The table below lists the volume per atom, formation energy and density of 14 crystals that contain silicon, calculated with PET-MAD-S 1.6 in UPET. Unlike the other columns, the mean atomic mass comes from the formula alone, not from the calculations.

| crystal | structure | volume per atom (Å³) | mean atomic mass (u) | formation energy (eV/atom) | density (g/cm³) |
|---|---|---|---|---|---|
| ZrHf7Si8 | Pmmm | 17.654 | 97.83 | −0.46 | 9.20 |
| SiGe3 | P-3m1 | 22.124 | 61.49 | 0.01 | 4.62 |
| Ti3SiSe8 | C2/m | 21.746 | 66.95 | −0.90 | 5.11 |
| Ti2SiSn | Pmn2_1 | 17.677 | 60.63 | −0.41 | 5.70 |
| Y5Si3B | P6_3/mcm | 22.625 | 59.96 | −0.65 | 4.40 |
| K6Au2Si3Ge5 | Pm | 29.882 | 67.25 | −0.26 | 3.74 |
| InSi | zinc blende | 27.552 | 71.45 | 0.49 | 4.31 |
| TaSiB2 | R-3m | 11.042 | 57.66 | 0.25 | 8.67 |
| HfSi2C3 | P3m1 | 12.155 | 45.12 | −0.18 | 6.16 |
| Cd2Cu4Si2Te3Se5 | Cm | 24.885 | 82.05 | −0.28 | 5.48 |
| Si7PbC8 | P3m1 | 11.287 | 31.24 | 0.01 | 4.60 |
| Si5Ge2SnC4 | P3m1 | 14.285 | 37.70 | 0.32 | 4.38 |
| Si5CN8 | I-4 | 8.874 | 18.89 | −0.80 | 3.54 |
| TaNbW2Si6Ge2 | Pm | 14.291 | 79.61 | −0.27 | 9.25 |

- Across the table, the formation energy does not follow the mean atomic mass in any obvious way.
- Of all the crystals in the table, InSi has the highest formation energy (0.49 eV/atom) and Ti3SiSe8 has the lowest formation energy (−0.90 eV/atom).
- Although the mean atomic mass of Ti3SiSe8 (66.95 u) is close to that of K6Au2Si3Ge5 (67.25 u), their formation energy differs clearly, at −0.90 eV/atom and −0.26 eV/atom.

A calculation of this type does not establish that a crystal can be made, and several of the crystals here exist only on paper.